**Calculated minimum optical phonon frequency, elastic constant C11 and elastic constant C13 of crystals of space group R32**

Calculations with PET-MAD-S 1.6 in UPET gave the minimum optical phonon frequency, elastic constant C11 and elastic constant C13 listed here for 8 crystals of space group R32.

```
crystal    min. optical phonon at Γ (cm⁻¹)  C11 (GPa)  C13 (GPa)
Ca3BBr3N2                             51.9      42.35       11.5
InAg5                                 64.3     119.29       49.9
Zr3Mo3Bi2                             80.8     244.00      104.2
Ti3W3Sb2                              88.1     299.31      120.5
TaRu11                                99.6     430.50      138.1
NbRu11                               109.5     415.73      139.3
VW2N3                                166.9     529.94      201.8
Ta2VN3                               208.4     609.79      166.3
```

A higher elastic constant C13 tended to go with a higher minimum optical phonon frequency. VW2N3 and Ta2VN3 went against this. VW2N3 had the higher elastic constant C13, 201.8 GPa against 166.3 GPa, but its minimum optical phonon frequency, 166.9 cm⁻¹, was lower than the 208.4 cm⁻¹ of Ta2VN3. At the top of the range in elastic constant C13 stood VW2N3 with 201.8 GPa, and at the bottom Ca3BBr3N2 with 11.5 GPa.